Calculations with PBEsol in VASP 6.6.1 gave the birefringence and effective hole mass for 14 crystals of space group P-3m1, which are tabulated below.

\begin{tabular}{lrr}
\hline
crystal & birefringence, extraordinary less ordinary index & hole mass (mₑ) \\
\hline
CaBe2N2 & 0.1437 & 0.55 \\
Ca2MgSe3 & 0.0073 & 0.39 \\
SrCa2S3 & 0.0040 & 0.48 \\
SrCaO2 & 0.0025 & 1.01 \\
Mg4ZnCdO6 & 0.0015 & 1.23 \\
Cs2RbI3 & 0.0005 & 0.85 \\
Cs3Bi2Br9 & -0.0024 & 1.24 \\
Ca2MgO3 & -0.0026 & 0.88 \\
Sr3ZrTi2O9 & -0.0038 & 1.16 \\
Sr3SeS2 & -0.0042 & 0.50 \\
Ca3SeS2 & -0.0056 & 0.47 \\
Lu2O3 & -0.0350 & 0.84 \\
YbYAl2O6 & -0.0463 & 1.13 \\
Sc2O3 & -0.1084 & 0.79 \\
\hline
\end{tabular}

The birefringence and the effective hole mass did not follow each other in any evident way. For the 3 crystals that contain selenium, the mean effective hole mass came to 0.45 mₑ. For the remaining crystals it came to 0.92 mₑ. The largest effective hole mass in the table was found for Cs3Bi2Br9, at 1.24 mₑ, and the smallest for Ca2MgSe3, at 0.39 mₑ.